### Mean nearest-neighbour distance and formation energy of crystals that contain vanadium

The table lists 19 crystals that contain vanadium with their mean nearest-neighbour distance and formation energy. All values were calculated with rSCAN in VASP.

\begin{tabular}{lrrr}
\hline
crystal & structure & mean nearest-neighbour distance (Å) & formation energy (eV/atom) \\
\hline
MgV2O6 & C2/m & 1.74 & -2.703 \\
V2Si2O7 & Fd-3m & 1.82 & -2.820 \\
Ta3VN4O4 & Cm & 1.89 & -1.978 \\
VSnO4 & Pnc2 & 1.90 & -2.235 \\
TaVB4 & Immm & 1.95 & -0.722 \\
V3GeSnC3 & Pmm2 & 2.03 & 0.397 \\
Li2NbVO6 & Fm-3m & 2.04 & -2.405 \\
Na2NbVO6 & Fm-3m & 2.05 & -2.490 \\
VN & rock salt & 2.05 & -1.185 \\
K2NbVO6 & Fm-3m & 2.08 & -2.510 \\
V2GeC & P6\_3/mmc & 2.18 & -0.573 \\
VCoSi & half-Heusler & 2.33 & -0.547 \\
VRuSi & half-Heusler & 2.46 & -0.296 \\
VPtSi & half-Heusler & 2.51 & -0.536 \\
TaVSiGe & Pmm2 & 2.57 & -0.190 \\
TiVSiGe & Pmm2 & 2.59 & -0.326 \\
VRu & CsCl type & 2.59 & -0.277 \\
TaV & P-3m1 & 2.62 & 0.366 \\
VPt & CsCl type & 2.70 & -0.378 \\
\hline
\end{tabular}

The mean nearest-neighbour distance and the formation energy tend to rise together. A larger mean nearest-neighbour distance usually comes with a higher formation energy. V3GeSnC3 and VPtSi are a counterexample. With 2.51 Å against 2.03 Å, VPtSi has the larger mean nearest-neighbour distance. But its formation energy is lower: -0.536 eV/atom, against 0.397 eV/atom for V3GeSnC3. In the series Li2NbVO6 2.04 Å, Na2NbVO6 2.05 Å, K2NbVO6 2.08 Å, one element moves down its group. The mean nearest-neighbour distance rises at each step.